Calculated density and volume per atom for crystals of space group R-3m

This table lists the density and volume per atom of 7 crystals of space group R-3m, calculated with PBE in the unnamed plane-wave code. The mean atomic mass is not a calculated result. It follows directly from the chemical formula.

\begin{tabular}{lrrr}
\hline
crystal & mean atomic mass (u) & density (g/cm³) & volume per atom (Å³) \\
\hline
Ta2Si2O & 86.8 & 10.03 & 14.4 \\
MgSn2N2 & 57.9 & 5.31 & 18.1 \\
Ga3As & 71.0 & 5.78 & 20.4 \\
Ta3N & 139.2 & 15.40 & 15.0 \\
W2O & 127.9 & 16.49 & 12.9 \\
LaTlCl4 & 80.8 & 4.22 & 31.8 \\
Ga2As5 & 73.4 & 5.75 & 21.2 \\
\hline
\end{tabular}

A larger volume per atom goes, for most of the crystals, with a lower density. One case that departs from this is Ga3As, whose volume per atom of 20.4 Å³ exceeds the 18.1 Å³ of MgSn2N2, while its density of 5.78 g/cm³ is higher than the 5.31 g/cm³ of MgSn2N2.

Although Ga3As has the larger volume per atom, it is the denser of the two, because its atoms are heavier on average: 71.0 u against 57.9 u for MgSn2N2. The volume per atom ranges from 12.9 Å³ for W2O to 31.8 Å³ for LaTlCl4.

As is usual for PBE, the volumes here are expected to be slightly larger than measured, and the densities slightly lower.